The values in the table come from PBE calculations in the unnamed code and give the outward shift of the neighbours, maximum atomic spin moment and maximum shift of a host atom of 7 point defects in crystals that contain tungsten.

| crystal | crystal structure | defect | mean outward shift of neighbours (Å) | max. spin moment of an atom (μB) | max. shift of a host atom (Å) |
|---|---|---|---|---|---|
| Co3W | P6_3/mmc | Co-on-W antisite, cell of 24 atoms | -0.019 | 1.966 | 0.027 |
| Fe2WB3 | Amm2 | B vacancy (site 2 of 4), cell of 35 atoms | -0.029 | 1.676 | 0.058 |
| TiVW2O8 | Immm | Ti-on-W antisite, cell of 36 atoms | 0.009 | 1.520 | 0.137 |
| SrWO4 | I4_1/a | W vacancy, cell of 23 atoms | -0.478 | 1.385 | 0.565 |
| WSe2 | – | W-on-Se antisite, sheet, cell of 36 atoms | 0.020 | 0.911 | 0.092 |
| MgZnW2O8 | P2 | O vacancy (site 3 of 4), cell of 23 atoms | 0.194 | 0.123 | 0.194 |
| Ti3WO8 | Cmmm | Ti vacancy (site 1 of 2), cell of 23 atoms | 0.165 | 0.000 | 0.217 |

Where the maximum atomic spin moment is larger, the maximum shift of a host atom is mostly smaller. The tendency does not hold for the W vacancy in SrWO4 and the O vacancy in MgZnW2O8. With 1.385 μB against 0.123 μB, the W vacancy in SrWO4 has the larger maximum atomic spin moment, yet its maximum shift of a host atom is larger: 0.565 Å against 0.194 Å. The mean maximum shift of a host atom is 0.278 Å among the 4 crystals that contain oxygen and 0.059 Å among the others.